Crystals that contain silver and their formation energy, volume per atom and band gap

We have now calculated the formation energy, volume per atom and band gap for 10 crystals that contain silver, using r2SCAN+D3(BJ) in the unnamed plane-wave code, and the results are collected in the table. Unlike the other columns, the mean atomic mass comes straight from the formula rather than from the calculations.

| crystal | formation energy (eV/atom) | volume per atom (Å³) | band gap (eV) | mean atomic mass (u) |
|---|---|---|---|---|
| Ca6Ag6SbAsP4 (P-6) | -0.8765 | 20.5 | 0.00 | 67 |
| AlAgO2 (P4/mmm) | -1.5418 | 12.0 | 0.00 | 42 |
| GaAgSeS (P-6m2) | -0.1694 | 24.3 | 0.00 | 72 |
| BaAgBi (P6_3/mmc) | -0.7829 | 32.7 | 0.00 | 151 |
| Ca3Ag3AsP2 (P-62m) | -0.9099 | 19.9 | 0.00 | 65 |
| AgHgAsS3 (Cc) | -0.2565 | 21.9 | 1.45 | 80 |
| AlAgSe2 (P3m1) | -0.6415 | 21.0 | 1.53 | 73 |
| Ag4Br3Cl (P-43m) | -0.5241 | 28.9 | 1.53 | 88 |
| GaAg2BSe2S2 (C2) | -0.4316 | 19.9 | 1.75 | 65 |
| AgC2N3 (Cmcm) | 0.3615 | 13.6 | 3.17 | 29 |

None of the other crystals reaches the volume per atom of BaAgBi, which is 32.7 Å³, and none goes below that of AlAgO2, which is 12.0 Å³. As a rough rule here, the larger the volume per atom, the higher the mean atomic mass. GaAgSeS and AgHgAsS3 go against this. The volume per atom of GaAgSeS is larger (24.3 Å³ versus 21.9 Å³), but its mean atomic mass, 72 u, is lower than the 80 u of AgHgAsS3.